**Calculated effective hole mass, mean nearest-neighbour distance and effective electron mass for crystals of space group R3m that contain germanium**

Below are the effective hole mass, mean nearest-neighbour distance and effective electron mass of 9 crystals of space group R3m that contain germanium, all calculated with LDA using VASP.

```
crystal    hole mass (mₑ)  mean nearest-neighbour distance (Å)  electron mass (mₑ)
GaInGeO4             3.18                                 2.01                0.26
ZrGe2SnO6            1.92                                 2.00                0.70
Si4GePbN8            0.94                                 1.87                0.33
ZrSi4GeN8            0.80                                 1.85                0.40
HfSi4GeN8            0.70                                 1.85                0.37
Si4GeC5              0.52                                 1.88                0.30
GeC                  0.46                                 1.98                0.36
Si9Ge                0.21                                 2.35                0.26
Si7Ge                0.20                                 2.35                0.26
```

Crystals with a larger effective electron mass mostly have a smaller mean nearest-neighbour distance. The tendency does not hold for ZrGe2SnO6 and Si4GePbN8. With 0.70 mₑ against 0.33 mₑ, ZrGe2SnO6 has the larger effective electron mass, but its mean nearest-neighbour distance, 2.00 Å, is larger than that of Si4GePbN8, 1.87 Å.

These results say nothing about whether every crystal here can be made. Some are known only from calculations.